Here we turn to 8 crystals that contain cadmium, whose Poisson's ratio and volume per atom were calculated with PET-OMat-S. All calculations were made in UPET 0.3.1, and the table below sets out the results.

```
crystal             Poisson's ratio  volume per atom (Å³)
Mg3Be3Cd2S8 (Cmm2)           0.3142                  20.2
Mg3Zn2CdSe6 (P3m1)           0.3298                  26.3
ZnAlCdAgS4 (I-4)             0.3333                  22.3
Cd2TeSe (P-4m2)              0.3399                  33.1
Cd5TeSe3S (Pm)               0.3418                  30.3
Mg3CdS4 (P-43m)              0.3434                  23.8
Li3Cd (Fm-3m)                0.3485                  18.2
Cd8TeSe4S3 (R3m)             0.3527                  29.2
```

The Poisson's ratio spans a range from 0.3142 for Mg3Be3Cd2S8 up to 0.3527 for Cd8TeSe4S3. For the crystals at hand, the volume per atom does not follow the Poisson's ratio in any recognisable way.